## Crystals of the NiAs type: density of states near the Fermi level and Fermi velocity

This file holds density of states near the Fermi level and Fermi velocity for 7 crystals of the NiAs type. The values come from SCAN calculations run in GPAW 26.7.0. The structures used here come from an earlier relaxation with r2SCAN. Mean atomic mass comes from the chemical formula, not from the calculations.

```
crystal  DOS within 0.2 eV of the Fermi level (states/eV per atom)  mean atomic mass (u)  mean Fermi velocity (×10⁵ m/s)
TiSb                                                           0.8                  84.8                             2.7
FeTe                                                           0.9                  91.7                             3.7
PdSe                                                           0.5                  92.7                             4.5
PtTe                                                           0.5                 161.3                             7.1
PdSb                                                           0.4                 114.1                             7.9
SiSn                                                           0.5                  73.4                            11.0
SiGe                                                           0.3                  50.4                            11.6
```

The table shows a trend. Where the Fermi velocity is higher, the density of states near the Fermi level is mostly lower. The trend does not hold for FeTe and TiSb. Fermi velocity: 3.7 ×10⁵ m/s for FeTe, 2.7 ×10⁵ m/s for TiSb. Density of states near the Fermi level: 0.9 states/eV per atom for FeTe, 0.8 states/eV per atom for TiSb. So FeTe has the higher Fermi velocity, but its density of states near the Fermi level is higher. Among these crystals, the density of states near the Fermi level of FeTe is highest, at 0.9 states/eV per atom. The density of states near the Fermi level of SiGe is lowest, at 0.3 states/eV per atom.